Density and volume per atom of elemental crystals

The table summarizes the density and volume per atom computed for 15 elemental crystals, using the LDA method as implemented in the unnamed code.

```
crystal	structure	density (g/cm³)	volume per atom (Å³)
Cl	diamond	1.99	29.6
Cd	bcc	9.19	20.3
Zr	P6/mmm	7.02	21.6
Pb	diamond	8.65	39.8
Co	Cmcm	9.69	10.1
Pt	Cmcm	20.60	15.7
H	Cmmm	0.12	14.2
Sn	Fmmm	6.71	29.4
O	R-3m	1.74	15.3
Te	C2/m	6.91	30.6
Bi	P6/mmm	11.70	29.7
Rh	diamond	8.72	19.6
Ca	P6/mmm	1.73	38.5
Te	fcc	8.01	26.4
Se	diamond	4.47	29.3
```

For the crystals considered here, density and volume per atom vary largely independently of each other. In this work, the density is taken as the ratio of the mean atomic mass to the volume per atom, multiplied by 1.6605 to convert from u/Å³ to g/cm³.

A close match in density between Pb (8.65 g/cm³) and Rh (8.72 g/cm³) is not reflected in the volume per atom, which amounts to 39.8 Å³ and 19.6 Å³, respectively. The densities range from 0.12 g/cm³ for H to 20.60 g/cm³ for Pt.